Calculations with r2SCAN+rVV10 in the unnamed code gave the maximum shift of a host atom and density of states near the Fermi level of the 6 point defects in crystals that contain iridium listed here.

```
crystal        crystal structure                                             defect  max. shift of a host atom (Å)  DOS within 0.4 eV of the Fermi level (states/eV per atom)
VIr3                  Cu3Au type                   O interstitial, cell of 33 atoms                          0.190                                                       0.59
Cu6RhIr                    P-6m2                   C interstitial, cell of 25 atoms                          0.138                                                       0.59
Ti2Al2NiCu2Ir              P-4m2  Ni-on-Cu antisite (site 2 of 2), cell of 32 atoms                          0.039                                                       0.55
Al4CoIr2                    R-3m                  Al interstitial, cell of 29 atoms                          0.191                                                       0.42
LaIr3B2                   P6/mmm                       La vacancy, cell of 35 atoms                          0.381                                                       0.35
YIr2Si2                   I4/mmm                   N interstitial, cell of 26 atoms                          0.440                                                       0.25
```

A larger maximum shift of a host atom mostly went together with a lower density of states near the Fermi level. Compared with the Ni-on-Cu antisite in Ti2Al2NiCu2Ir, the O interstitial in VIr3 had a larger maximum shift of a host atom, 0.190 Å against 0.039 Å, but a higher density of states near the Fermi level, 0.59 states/eV per atom against 0.55 states/eV per atom, contrary to the tendency.